Point defects in crystals that contain carbon: outward shift of the neighbours and density of states near the Fermi level

For 12 point defects in crystals that contain carbon, the outward shift of the neighbours and density of states near the Fermi level were calculated at the PBE level using VASP 6.6.1. The results are collected in the following table.

| crystal | crystal structure | defect | mean outward shift of neighbours (Å) | DOS within 0.4 eV of the Fermi level (states/eV per atom) |
|---|---|---|---|---|
| Si4GeC3 | Cm | Si-on-Ge antisite, cell of 32 atoms | -0.029 | 0.12 |
| Hf3CN2 | P-3m1 | Hf vacancy (next to 6 N), cell of 23 atoms | 0.113 | 0.17 |
| Hf5CN4 | I4/m | Hf vacancy (next to 2 C and 4 N), cell of 29 atoms | 0.095 | 0.23 |
| ZrTaC2 | P4/mmm | Zr vacancy, cell of 31 atoms | 0.028 | 0.27 |
| ZrTa4C5 | R-3m | Ta vacancy (site 2 of 2), cell of 29 atoms | 0.066 | 0.28 |
| ZrHf2CN2 | P-3m1 | C vacancy, cell of 23 atoms | 0.058 | 0.30 |
| Hf2TiCN2 | Imm2 | N-on-C antisite, cell of 30 atoms | 0.020 | 0.32 |
| TaNbC | P3m1 | Nb-on-Ta antisite, cell of 27 atoms | 0.007 | 0.38 |
| HfTi3CN3 | R3m | Ti-on-Hf antisite, cell of 32 atoms | -0.030 | 0.38 |
| Mo3PC2 | R32 | Mo vacancy, cell of 23 atoms | 0.043 | 0.40 |
| TaNbCN | P-6 | Nb vacancy (6-fold site), cell of 35 atoms | 0.086 | 0.41 |
| Ti3Al2Mo3C4 | P3m1 | Ti vacancy (site 2 of 3), cell of 47 atoms | -0.006 | 0.41 |

The 3 crystals that contain titanium have a mean density of states near the Fermi level of 0.37 states/eV per atom. The others have a mean of 0.28 states/eV per atom. Knowing the density of states near the Fermi level of a crystal in this table says little about its outward shift of the neighbours.